Band gaps in crystals that contain gallium

I calculated the band gaps of 9 crystals that contain gallium with LDA in FLEUR, and the table below lists the results. Before these calculations I relaxed the structures with PBEsol. The mean atomic mass is determined by the formula and is not a computed result.

```
crystal,structure,band gap (eV),mean atomic mass (u)
TaGa,P4/mmm,0.0,125
GaSbAs2,P-4m2,0.0,85
GaBSb2,P-4m2,0.0,81
Sc6GaTe2,P-62m,0.0,66
Al3GaAs2P2,P3m1,1.2,45
YSc2GaN4,I-4m2,0.5,38
Ga2O3,Ia-3,2.4,37
ScGaN2,R-3m,1.3,36
GaAl3N4,Pm-3m,1.7,26
```

Crystals with a larger band gap mostly have a lower mean atomic mass, though not without exceptions. Compare Al3GaAs2P2 with YSc2GaN4: the first has the larger band gap (1.2 eV against 0.5 eV) and still the higher mean atomic mass (45 u against 38 u).

I expect these LDA band gaps to be smaller than measured ones, as is usual for this method.